### Calculated density and volume per atom of crystals that contain selenium

Below are the density and volume per atom of 18 crystals that contain selenium. All values were calculated with PBE, using VASP.

| crystal | structure | density (g/cm³) | volume per atom (Å³) |
|---|---|---|---|
| ZnSeO4 | Pnma | 4.4 | 13.253 |
| Zn6TeSe2S3 | P4/mmm | 5.6 | 18.961 |
| Cu4TeSeS2 | R3m | 5.4 | 20.190 |
| ScBSe3 | I-4m2 | 4.7 | 20.753 |
| ZrTiSe4 | P2_1/m | 5.6 | 22.403 |
| Ru3Te5Se | Cm | 8.0 | 23.548 |
| ZrHf2Se6 | P-3m1 | 7.2 | 23.620 |
| HfSe2 | P4_2/nmc | 7.8 | 23.891 |
| ZrHfSe4 | Cmmm | 6.1 | 26.639 |
| Mg2GeSe4 | I-4 | 3.8 | 26.961 |
| Sn7Se5S2 | R-3m | 5.7 | 26.970 |
| Mg4CdSe5 | I-4m2 | 3.7 | 27.459 |
| Pb2SeS | P4/mmm | 7.6 | 28.616 |
| K2TaNbSe6 | Pmm2 | 4.7 | 29.293 |
| ZnCdTeSe | Pm | 5.4 | 29.556 |
| SiSnSe4 | P2 | 4.2 | 30.132 |
| InBiSb2Te4Se2 | Pm | 6.2 | 33.262 |
| RbNaSe | Cmcm | 2.9 | 35.431 |

The largest volume per atom belongs to RbNaSe (35.431 Å³), the smallest volume per atom to ZnSeO4 (13.253 Å³). The volume per atom does not follow the density in any evident way in this table. The density follows from two quantities: the mean atomic mass (in u) and the volume per atom (in Å³). Their ratio, times 1.6605, gives the density in g/cm³. Mean volume per atom: 20.590 Å³ for the 3 crystals that contain zinc, 26.611 Å³ for the rest.